This table collects calculated density of states near the Fermi level and degree of spin polarisation near the Fermi level for 7 crystals that contain tellurium. The calculations used LDA and were carried out in SIESTA 5.4.2. All structures had previously been relaxed with PBE.

\begin{tabular}{lrrr}
\hline
crystal & structure & DOS within 0.2 eV of the Fermi level (states/eV per atom) & degree of spin polarisation (\%) \\
\hline
CrMoTe6 & Fm-3m & 1.4 & 25.1 \\
FeTe & NiAs type & 1.1 & 40.6 \\
MnCoTeSe & P3m1 & 1.0 & 39.0 \\
MnTe & NiAs type & 0.8 & 18.9 \\
MnCrTe2 & P4/mmm & 0.5 & 13.4 \\
MnZnTe2 & P-3m1 & 0.5 & 0.6 \\
CrGeTe2 & Pnnm & 0.3 & 97.9 \\
\hline
\end{tabular}

In this set, the density of states near the Fermi level does not follow the degree of spin polarisation near the Fermi level in any clear way.